# Calculated minimum direct gap and formation energy of crystals of space group P-3m1 that contain oxygen

This page collects calculated minimum direct gap and formation energy for 10 crystals of space group P-3m1 that contain oxygen. The calculations were carried out in Quantum ESPRESSO at the PBEsol level. The mean atomic mass column is obtained from the formula alone, not from the calculations.

```
crystal      mean atomic mass (u)  minimum direct gap (eV)  formation energy (eV/atom)
Li2InRhO4                    37.0                     0.42                     -1.3985
ScInCu2O4                    43.9                     1.15                     -1.8020
Sr3Hf2TiO9                   54.1                     2.95                     -3.3773
Li2GaRhO4                    31.3                     0.56                     -1.4760
Ba3Nb2PbO9                   63.3                     2.17                     -2.7118
Li2AlRhO4                    26.0                     1.24                     -1.8079
LaYAl2O6                     37.8                     3.71                     -3.2151
ScAlCu2O4                    32.9                     2.15                     -2.2100
Rb2BaMgP2O8                  37.3                     5.45                     -2.6026
Li2ZnO2                      22.3                     3.29                     -1.6841
```

Among the listed crystals, the minimum direct gap is largest for Rb2BaMgP2O8, at 5.45 eV, and smallest for Li2InRhO4, at 0.42 eV. In general, the formation energy is lower where the minimum direct gap is larger. Rb2BaMgP2O8 and Sr3Hf2TiO9 go against this. Although the minimum direct gap of Rb2BaMgP2O8 (5.45 eV) is larger than that of Sr3Hf2TiO9 (2.95 eV), a higher formation energy is obtained for Rb2BaMgP2O8: -2.6026 eV/atom against -3.3773 eV/atom. Among the listed crystals, 3 contain rhodium. Their mean minimum direct gap is 0.74 eV, against 2.98 eV for the others.